For 11 crystals that contain cadmium, the table gives the minimum direct gaps as calculated with HSEsol using the unnamed code. Relaxation of the crystal structures was done first, with PBEsol. No calculation is needed for the mean atomic mass, which the formula fixes.

```
crystal      structure  minimum direct gap (eV)  mean atomic mass (u)
K2ZnCdAs2        P-6m2                    0.342                 67.64
NaCdP           P6_3mc                    0.769                 55.46
CdSnP2           I-42d                    1.106                 73.27
CdSiAs2          I-42d                    1.412                 72.58
Cd4Se3S            R3m                    1.439                 89.83
Zn5CdO6           P3m1                    1.614                 44.61
CdSiP2           I-42d                    1.913                 50.61
Mg3Zn2CdTe6       P31m                    2.196                 90.14
In2CdS4         spinel                    2.334                 67.18
CdZnS2           P-4m2                    2.466                 60.48
Mg3Zn2CdSe6       P31m                    2.520                 65.83
```

Mg3Zn2CdSe6 has the largest minimum direct gap in the table (2.520 eV). The smallest belongs to K2ZnCdAs2 (0.342 eV). The minimum direct gap and the mean atomic mass vary here without a clear connection.

Calculations of this kind do not show whether all of these crystals can be made, and some exist only on paper.